For 9 crystals with the half-Heusler structure that contain antimony, the table gives the elastic constant C11, elastic constant C12, lattice parameter a and longitudinal speed of sound as obtained from SevenNet-l3i5 calculations carried out with SevenNet.

| crystal | C11 (GPa) | C12 (GPa) | a (Å) | longitudinal speed of sound (km/s) |
|---|---|---|---|---|
| VNiSb | 199.41 | 86.8 | 5.902 | 4.9 |
| NbFeSb | 282.58 | 118.3 | 5.969 | 5.5 |
| YPtSb | 147.00 | 76.0 | 6.625 | 4.0 |
| MnPtSb | 124.66 | 99.5 | 6.233 | 3.7 |
| CuPtSb | 127.71 | 125.8 | 6.113 | 3.5 |
| VFeSb | 308.11 | 157.2 | 5.787 | 5.6 |
| TaFeSb | 276.07 | 129.8 | 5.957 | 4.8 |
| MgPtSb | 117.49 | 73.9 | 6.358 | 3.8 |
| ScPtSb | 144.96 | 75.4 | 6.394 | 4.0 |

- As a rule, though not always, a crystal with a higher longitudinal speed of sound also has a higher elastic constant C11.
- MgPtSb and CuPtSb show that the rule can fail. The longitudinal speed of sound is higher for MgPtSb (3.8 km/s) than for CuPtSb (3.5 km/s), whereas the elastic constant C11 is lower for MgPtSb (117.49 GPa) than for CuPtSb (127.71 GPa).
- Of the crystals listed, VFeSb has the highest elastic constant C11, 308.11 GPa, and MgPtSb the lowest, 117.49 GPa.
- The series VFeSb 308.11 GPa, NbFeSb 282.58 GPa, TaFeSb 276.07 GPa replaces a single element by the next one down its group, and each step lowers the elastic constant C11.
- If we separate the 3 crystals that contain iron from the others, their mean elastic constant C11 is 288.92 GPa against 143.54 GPa.